Crystals that contain bromine: band gap and mean nearest-neighbour distance

For 12 crystals that contain bromine, the band gap and mean nearest-neighbour distance listed here were obtained from calculations with MS2, carried out in GPAW 26.7.0. The mean atomic mass is not a result of the calculations. It follows directly from the chemical formula.

```
crystal	structure	band gap (eV)	mean atomic mass (u)	mean nearest-neighbour distance (Å)
Li3BrCl2	P-6m2	5.45	29	2.598
KBr	rock salt	5.14	60	3.299
NaBr	rock salt	5.00	51	2.970
Na3LiBr4	P-43m	4.97	49	2.657
Cs4IBr3	Im-3m	4.90	112	3.824
Na3BrCl2	P-6m2	4.67	37	2.848
Cs2IBr	P4/mmm	4.66	118	3.890
Cs4I3Br	Im-3m	4.63	124	3.950
AgBr	zinc blende	1.35	94	2.702
In2BrCl	R-3m	1.21	86	3.202
AgBr	rock salt	1.02	94	2.882
Ag3BrCl2	P-6m2	0.99	79	2.794
```

A tendency is apparent: the mean atomic mass is mostly higher in those crystals where the mean nearest-neighbour distance is larger. An exception is found in NaBr and AgBr (zinc blende). The mean nearest-neighbour distance of NaBr is larger (2.970 Å against 2.702 Å), but its mean atomic mass, at 51 u, is lower than that of AgBr (zinc blende), at 94 u. At the upper end of the range in mean nearest-neighbour distance stands Cs4I3Br, with 3.950 Å. At the lower end stands Li3BrCl2, with 2.598 Å.